## Computed band gap, electron affinity and ionisation energy of sheets that contain lithium

The table below lists the band gap, electron affinity and ionisation energy of 7 sheets that contain lithium, all calculated with PBE in VASP 6.6.1.

| crystal | band gap (eV) | electron affinity (eV) | ionisation energy (eV) |
|---|---|---|---|
| LiScCl4 | 3.12 | 4.8 | 7.9 |
| LiGaCl4 | 3.34 | 4.5 | 7.8 |
| LiAlCl4 | 4.60 | 3.0 | 7.6 |
| LiGaBr4 | 2.12 | 4.9 | 7.0 |
| LiAlBr4 | 3.19 | 3.6 | 6.8 |
| LiAlI4 | 1.68 | 4.3 | 6.0 |
| LiSbSe2 | 0.00 | 4.8 | 4.9 |

On the whole, the ionisation energy was higher where the band gap was larger, although the tendency was not strict. Against this tendency, LiAlCl4 had a larger band gap than LiScCl4 (4.60 eV against 3.12 eV) but an ionisation energy that was lower (7.6 eV against 7.9 eV). LiAlCl4 gave the largest band gap of all the crystals listed (4.60 eV), and LiSbSe2 gave the smallest band gap (0.00 eV).